**Computed density of states at the Fermi level and volume per atom of crystals that contain indium**

We report density of states at the Fermi level and volume per atom of 11 crystals that contain indium, all computed with r2SCAN using the unnamed plane-wave code.

\begin{tabular}{lrr}
\hline
crystal & DOS at the Fermi level (states/eV per atom) & volume per atom (Å³) \\
\hline
In2SbP (R3m) & 0.017 & 30.324 \\
InBi (Pmmn) & 0.407 & 29.866 \\
GaInSbAs (R3m) & 0.068 & 28.928 \\
In9Pb (C2) & 0.418 & 26.973 \\
In3AsP2 (P4mm) & 0.318 & 22.205 \\
InSi (rock salt) & 0.472 & 21.876 \\
AlInSn4C2 (P-6m2) & 0.338 & 19.869 \\
GaInAsN (R3m) & 0.081 & 18.947 \\
Ta2InMo (Heusler) & 1.468 & 17.953 \\
InMo (CsCl type) & 0.895 & 17.811 \\
V4In2BO (P-3m1) & 0.676 & 13.881 \\
\hline
\end{tabular}

A larger volume per atom tends to go with a lower density of states at the Fermi level. Compared with GaInAsN, In9Pb has a larger volume per atom, 26.973 Å³ against 18.947 Å³, but a higher density of states at the Fermi level, 0.418 states/eV per atom against 0.081 states/eV per atom.

Averaged over the 3 crystals that contain arsenic, the density of states at the Fermi level is 0.156 states/eV per atom. The remaining crystals average 0.586 states/eV per atom. Extremes of density of states at the Fermi level: Ta2InMo at 1.468 states/eV per atom and In2SbP at 0.017 states/eV per atom.